Surface energy and density of states near the Fermi level across films with (11-20) faces, calculated values

Below are the surface energy and density of states near the Fermi level for 8 films with (11-20) faces. All values come from LDA calculations that I ran in VASP.

```
crystal,crystal structure,film,surface energy (J/m²),DOS within 0.2 eV of the Fermi level (states/eV per atom)
CdSnTe2(11-20),R-3m,8.6 Å,0.404,0.1
NbN(11-20),WC type,14.6 Å,3.389,0.4
Co2NiSi6(11-20),P-3m1,5.6 Å,1.970,0.5
TiTa3C3(11-20),R3m,7.7 Å,3.886,0.6
PdSb(11-20),NiAs type,6.1 Å,1.091,0.6
La2NiSi3(11-20),P-6m2,8.1 Å,1.352,0.8
LaCo2Ge(11-20),R-3m,6.1 Å,1.618,0.8
LaY(11-20),WC type,5.3 Å,1.059,1.9
```

Within this table, the surface energy does not follow the density of states near the Fermi level in either direction.